The maximum atomic spin moment and lattice parameter c of crystals of space group R3c

We calculated the maximum atomic spin moment and lattice parameter c of 10 crystals of space group R3c. The calculations used PBE and were run in SIESTA.

| crystal | max. spin moment of an atom (μB) | c (Å) |
|---|---|---|
| ZrMnO3 | 4.488 | 14.51 |
| HfMnO3 | 4.513 | 14.43 |
| ScFeO3 | 4.038 | 14.15 |
| TiFeO3 | 3.691 | 13.93 |
| TiMnO3 | 4.422 | 13.91 |
| BiFeO3 | 3.505 | 13.78 |
| MnFeO3 | 3.849 | 13.61 |
| TiAlO3 | 0.895 | 13.45 |
| MnPbO3 | 2.870 | 13.36 |
| CrSnO3 | 2.379 | 13.35 |

Of all crystals in the table, HfMnO3 has the largest maximum atomic spin moment and TiAlO3 the smallest. Crystals with a larger maximum atomic spin moment mostly have a larger lattice parameter c as well. An exception to the trend: HfMnO3 has a larger maximum atomic spin moment than ZrMnO3 (4.513 μB against 4.488 μB), but a smaller lattice parameter c (14.43 Å against 14.51 Å). Down the group, the maximum atomic spin moment rises without a break: TiMnO3 4.422 μB, ZrMnO3 4.488 μB, HfMnO3 4.513 μB. The 5 crystals that contain manganese have a mean maximum atomic spin moment of 4.028 μB. The others have a mean of 2.902 μB.